With Quantum ESPRESSO, the shear modulus and formation energy were computed at the PBEsol level for 6 crystals of space group I-42m that contain sulfur, which are collected in the following table.

| crystal | shear modulus (GPa) | formation energy (eV/atom) |
|---|---|---|
| Pt4TeS3 | 24.5 | -0.2812 |
| ZnAg2SnS4 | 18.7 | -0.3856 |
| Cu2HgSiS4 | 30.1 | -0.4423 |
| HfCu2HgS4 | 15.4 | -0.6503 |
| MgCu2SiS4 | 29.9 | -0.7510 |
| Li2ZnSnS4 | 18.7 | -0.9066 |

At the upper end of the range of formation energy lies Pt4TeS3 with -0.2812 eV/atom. At the lower end lies Li2ZnSnS4 with -0.9066 eV/atom. In this table, the shear modulus does not follow the formation energy in any clear way.